# Minimum direct gaps of crystals that contain carbon

The values in this table are minimum direct gaps for 12 crystals that contain carbon, calculated in VASP at the G0W0@PBEsol level. All structures used here come from an earlier relaxation with PBE. Unlike the other columns, the mean atomic mass does not depend on the calculations. It is given by the formula.

```
crystal            mean atomic mass (u)  minimum direct gap (eV)
MgB2C2 (P-3m1)                    13.99                     3.74
SiC7 (P-43m)                      14.02                     3.96
MgCO3 (R-3c)                      16.86                     8.74
SiC (zinc blende)                 20.05                     5.58
SiC (P3m1)                        20.05                     3.84
MgAl2C2 (P-3m1)                   20.46                     3.76
Al2CS (R3m)                       24.51                     2.68
Si5PbC6 (P3m1)                    34.97                     1.70
K2PtC2 (P-3m1)                    59.46                     1.38
SnC (wurtzite)                    65.36                     1.30
NbTlC2 (P6_3mc)                   80.33                     0.57
Cs2PtC2 (P-3m1)                   96.98                     1.74
```

- The largest minimum direct gap in the table belongs to MgCO3 (8.74 eV), and the smallest to NbTlC2 (0.57 eV).
- Crystals with a larger minimum direct gap tend to have a lower mean atomic mass, though this is a tendency rather than a strict rule.
- SiC (zinc blende) goes against this. Its minimum direct gap is larger than that of MgB2C2 (5.58 eV against 3.74 eV), yet its mean atomic mass is higher (20.05 u against 13.99 u).
- The 3 crystals that contain magnesium have a mean minimum direct gap of 5.41 eV, while the rest average 2.53 eV.